Table of formation energy, mean nearest-neighbour distance and density for 12 crystals that contain bismuth. The calculations were done in VASP with PBEsol. The column for mean atomic mass is just taken from the formula, no calculation involved.

| crystal | structure | formation energy (eV/atom) | mean nearest-neighbour distance (Å) | density (g/cm³) | mean atomic mass (u) |
|---|---|---|---|---|---|
| Ca3BiPO8 | R3m | -2.287 | 1.8729 | 4.58 | 37.6 |
| TaGe2BiO6 | Amm2 | -1.679 | 1.9220 | 6.92 | 63.1 |
| CrBiO3 | R3c | -1.651 | 2.0484 | 8.87 | 61.8 |
| Cs3BiBr6 | Fm-3m | -1.488 | 3.1845 | 3.88 | 108.7 |
| Sr5CaBi2N2 | I4/mmm | -0.974 | 2.7468 | 5.69 | 92.4 |
| La4Bi3 | I-43d | -0.956 | 3.2512 | 8.53 | 168.9 |
| Li12Bi3Sb | Pm-3m | -0.590 | 2.8476 | 4.79 | 52.0 |
| K2La2BiSb | Pmm2 | -0.448 | 3.3231 | 5.35 | 114.5 |
| Al3Ga3Bi2N4 | Cm | -0.381 | 2.0849 | 6.82 | 63.7 |
| Bi2Sb2Te3S3 | Cm | -0.189 | 2.8140 | 6.58 | 114.0 |
| CuGeBiSe | R3m | -0.003 | 2.4915 | 7.00 | 106.0 |
| BiSbTe2S | R3m | 0.003 | 2.9400 | 7.22 | 123.6 |

- Mean atomic mass and mean nearest-neighbour distance tend to go up together here: where the mean atomic mass is higher, the mean nearest-neighbour distance is mostly larger as well.
- Al3Ga3Bi2N4 and Li12Bi3Sb don't fit this. The mean atomic mass of Al3Ga3Bi2N4 is higher (63.7 u vs. 52.0 u), but its mean nearest-neighbour distance of 2.0849 Å is smaller than the 2.8476 Å of Li12Bi3Sb.
- The mean nearest-neighbour distance runs from 1.8729 Å for Ca3BiPO8 up to 3.3231 Å for K2La2BiSb.